Below are 14 crystals of space group R3m with their density and mean nearest-neighbour distance. The values come from calculations with PBE, run in the unnamed code.

| crystal | density (g/cm³) | mean nearest-neighbour distance (Å) |
|---|---|---|
| Ag2HN | 6.9 | 1.6604 |
| KAgHN | 3.9 | 1.7687 |
| MoSiC2 | 5.2 | 1.9365 |
| Zn2Ga2CdO6 | 5.9 | 1.9967 |
| GaInFeO4 | 5.9 | 2.0098 |
| HfTi3CN3 | 7.6 | 2.1603 |
| ZnBe3Se3S | 4.2 | 2.2195 |
| NiS | 5.4 | 2.2537 |
| TiAlWC | 8.2 | 2.2817 |
| AlGaAsP | 3.8 | 2.4087 |
| Al2GaInAs2P2 | 4.0 | 2.4309 |
| AlInAsP | 4.1 | 2.4527 |
| ZnHgSe2 | 6.5 | 2.5415 |
| CrAgSe2 | 6.2 | 2.5483 |

No clear tendency connects the mean nearest-neighbour distance with the density in these crystals.